## On the band gap, effective hole mass and effective electron mass of crystals of space group P4/mmm

The following table holds calculated band gap, effective hole mass and effective electron mass for 9 crystals of space group P4/mmm. The calculations used PBE and were run in FLEUR MaX-R8.1. Relaxation of the crystal structures had been done with PBEsol before the present calculations. Mean atomic masses are given by the formula of each crystal and are not calculated results.

| crystal | mean atomic mass (u) | band gap (eV) | hole mass (mₑ) | electron mass (mₑ) |
|---|---|---|---|---|
| YAlN2 | 36.0 | 0.50 | 0.23 | 0.095 |
| Sc2AlInN4 | 36.0 | 0.86 | 0.30 | 0.292 |
| BaSrH4 | 38.2 | 0.78 | 0.38 | 0.517 |
| Ca2SeS | 47.8 | 2.11 | 0.43 | 0.394 |
| LaYSc2O6 | 41.4 | 2.59 | 0.68 | 0.634 |
| NaLiH2 | 8.0 | 3.72 | 0.69 | 0.465 |
| LuYAl2O6 | 41.4 | 2.99 | 0.74 | 0.455 |
| Lu2ScAlO6 | 51.8 | 2.73 | 0.83 | 0.476 |
| LiGaO2 | 27.2 | 1.13 | 1.26 | 0.176 |

Crystals with a larger effective hole mass tend to have a larger band gap as well, though not without exception. LiGaO2 and NaLiH2 go against this tendency: LiGaO2 has the larger effective hole mass of the two (1.26 mₑ against 0.69 mₑ), yet its band gap, 1.13 eV, is smaller than that of NaLiH2, 3.72 eV. Averaged over the 4 crystals that contain oxygen, the effective hole mass is 0.88 mₑ. Over the remaining crystals it is 0.41 mₑ.